# Calculated density, formation energy and mean nearest-neighbour distance of crystals that contain bismuth

Using SIESTA at the vdW-DF-cx level, we calculated the density, formation energy and mean nearest-neighbour distance of 9 crystals that contain bismuth. The table summarizes the results. The mean atomic mass is not a calculated result but follows from the chemical formula.

```
crystal	density (g/cm³)	formation energy (eV/atom)	mean atomic mass (u)	mean nearest-neighbour distance (Å)
HgBi3 (I4/mmm)	11.9	0.046	206.9	3.352
Bi2Se (P-3m1)	8.8	-0.191	165.6	3.036
GeBiSbTe4 (I-4m2)	6.6	-0.022	130.5	3.028
AgBiSe2 (R-3m)	8.0	-0.271	118.7	2.878
GaInBiBr (P6_3mc)	5.8	-0.278	118.4	2.795
Ge2BiSbSe5 (R3m)	6.0	-0.303	96.8	2.798
LiBiSO (P4/nmm)	6.6	-1.259	66.0	2.403
LiBiO3 (R-3)	6.9	-1.248	52.8	2.120
LiNbAlBiO6 (Pm)	6.0	-2.533	43.2	1.958
```

A higher formation energy mostly goes with a higher mean atomic mass. The trend does not hold for GeBiSbTe4 and Bi2Se. Although the formation energy of GeBiSbTe4 is higher (−0.022 eV/atom versus −0.191 eV/atom), its mean atomic mass, 130.5 u, is lower than that of Bi2Se, 165.6 u. The highest formation energy belongs to HgBi3 (0.046 eV/atom), the lowest to LiNbAlBiO6 (−2.533 eV/atom).